We calculated the maximum atomic spin moment, change in volume per atom and maximum gap near the Fermi level of 8 point defects in crystals that contain oxygen with PBEsol, using GPAW 26.7.0. The results are collected in the table.

| crystal | crystal structure | defect | max. spin moment of an atom (μB) | change in volume (%) | max. gap near the Fermi level (eV) |
|---|---|---|---|---|---|
| Ta2O5 | Pbam | Zr-doped, cell of 28 atoms | 0.091 | 5.60 | 2.955 |
| SiGe3O8 | C2/m | Bi-doped, cell of 36 atoms | 0.212 | 4.90 | 0.810 |
| Mg2P2O7 | C2/m | 25% Ge | 0.123 | 4.35 | 4.540 |
| Si3GeO8 | C2 | Al-doped, cell of 24 atoms | 0.100 | 3.81 | 4.365 |
| Sr3P2O8 | R-3m | 12.5% F | 0.257 | 2.83 | 1.891 |
| Y2Si2O7 | C2/m | 16.7% Al | 0.229 | 1.61 | 4.736 |
| ZrO2 | rutile | 25% F, +1% biaxial strain in the (001) plane | 0.409 | 1.11 | 3.778 |
| TiO2 | I4_1/amd | 25% V, +0.75% biaxial strain in the (001) plane | 0.842 | -1.05 | 1.567 |

Crystals with a larger change in volume per atom mostly have a smaller maximum atomic spin moment. One exception is Bi-doped SiGe3O8. Its change in volume per atom is larger than that of Al-doped Si3GeO8 (4.90 % against 3.81 %), and still its maximum atomic spin moment, at 0.212 μB, is larger than that of Al-doped Si3GeO8, at 0.100 μB.